Computed lattice parameter a and band gap for crystals with the cubic perovskite structure

Calculations with rSCAN in GPAW gave the lattice parameter a and band gap listed here for 11 crystals with the cubic perovskite structure.

```
crystal   a (Å)  band gap (eV)
KPtF3    4.3121           0.00
RbMgF3   4.0490           8.33
KPdF3    4.2454           0.00
KZnF3    4.0362           4.58
LaGaO3   3.8971           3.85
RbZnF3   4.0938           4.62
PbTiO3   3.9342           1.88
CaHfO3   4.0823           4.25
BaSnO3   4.1264           1.61
RbCaF3   4.4389           7.42
KMgF3    3.9712           8.30
```

Across the table, the 3 crystals that contain rubidium had a mean band gap of 6.79 eV, and the others one of 3.06 eV. Across the table, the band gap gave no clear indication of the lattice parameter a.